## Minimum direct gap and ionisation energy for a set of films with (010) faces

Calculations with PBEsol in VASP provided the minimum direct gap and ionisation energy of 9 films with (010) faces, which are summarized in the table below.

| crystal | crystal structure | film | minimum direct gap (eV) | ionisation energy (eV) |
|---|---|---|---|---|
| Ga4Se5S(010) | – | 12 Å, S at the surface | 1.36 | 5.452 |
| NbVO5(010) | Cm | 9.2 Å | 1.79 | 6.682 |
| Ge3SnTe4(010) | Cm | 8.4 Å | 0.53 | 4.534 |
| Ga2S3(010) | Cc | 6.4 Å | 2.07 | 6.073 |
| Sc3AlInN5(010) | Imm2 | 9.0 Å | 0.86 | 4.030 |
| AlIn4Sb2P3(010) | R3m | 4.3 Å | 1.70 | 5.235 |
| AlGaBP3(010) | Imm2 | 3.6 Å | 1.46 | 5.207 |
| TaNbO5(010) | P2_1/m | 3.8 Å | 2.85 | 6.769 |
| AlBPN(010) | Cm | 6.1 Å | 1.23 | 4.986 |

When the crystals are compared pairwise, the one with the higher ionisation energy mostly has the larger minimum direct gap too. Not every pair follows the rule. For Ga4Se5S(010) the ionisation energy is 5.452 eV and for AlIn4Sb2P3(010) it is 5.235 eV, yet the minimum direct gap of Ga4Se5S(010) (1.36 eV) is smaller than that of AlIn4Sb2P3(010) (1.70 eV).